**Crystals that contain zirconium: effective hole mass and density**

The table lists effective hole mass and density for 10 crystals that contain zirconium, all calculated with vdW-DF-C09 in SIESTA.

| crystal | structure | hole mass (mₑ) | density (g/cm³) |
|---|---|---|---|
| ZrHf2Se2S4 | C2/m | 0.490 | 6.00 |
| ZrHf2Se3S3 | Cm | 0.344 | 6.25 |
| ZrHfSe4 | P-4m2 | 0.269 | 6.89 |
| ZrSi3O8 | C2/m | 1.613 | 4.64 |
| Zr2SiGeO8 | C2/m | 1.737 | 5.25 |
| ZrTi2Pb3O9 | Pmm2 | 0.482 | 7.99 |
| ZrHf2S6 | C2/m | 0.578 | 5.52 |
| ZrHfS4 | P-4m2 | 0.353 | 5.49 |
| ZrHf2Se5S | P3m1 | 0.300 | 6.66 |
| ZrHf2TeSeS4 | Cm | 0.418 | 6.05 |

With 7.99 g/cm³, ZrTi2Pb3O9 has the highest density in the table, while ZrSi3O8 has the lowest, 4.64 g/cm³. Crystals with a larger effective hole mass mostly have a lower density, though not without exceptions. Against the trend, the density of ZrTi2Pb3O9 (7.99 g/cm³) is higher than that of ZrHf2Se3S3 (6.25 g/cm³), even though the effective hole mass of ZrTi2Pb3O9 is larger, 0.482 mₑ against 0.344 mₑ. The same kind of exception occurs for ZrHf2Se2S4 against ZrHfS4. With 0.490 mₑ, ZrHf2Se2S4 has the larger effective hole mass of the two (0.353 mₑ for ZrHfS4), while its density of 6.00 g/cm³ is higher than the 5.49 g/cm³ of ZrHfS4. The effective hole mass hardly separates ZrHf2Se2S4 (0.490 mₑ) from ZrTi2Pb3O9 (0.482 mₑ). Their density, however, does: 6.00 g/cm³ for ZrHf2Se2S4 and 7.99 g/cm³ for ZrTi2Pb3O9.